We calculated the effective electron mass and band gap of 7 single layers that contain selenium. The method was PBE. The program was GPAW. The results are collected in the table below. All structures had been relaxed in advance. That relaxation used PBE+D3(BJ), a different method.

```
crystal,electron mass (mₑ),band gap (eV)
GeSn2Se6,0.309,0.48
Ga2InSe2S,0.202,1.90
Ga2SeS,0.197,2.27
InSe,0.186,1.70
Ga2TeSe,0.157,1.27
Sb4Te3Se3,0.115,0.83
Bi2Te2Se,0.095,0.91
```

The effective electron mass and the band gap do not follow each other in any clear way. Knowing one does not tell you the other in this table. The effective electron mass is largest for GeSn2Se6. Its value is 0.309 mₑ. The effective electron mass is smallest for Bi2Te2Se. Its value is 0.095 mₑ.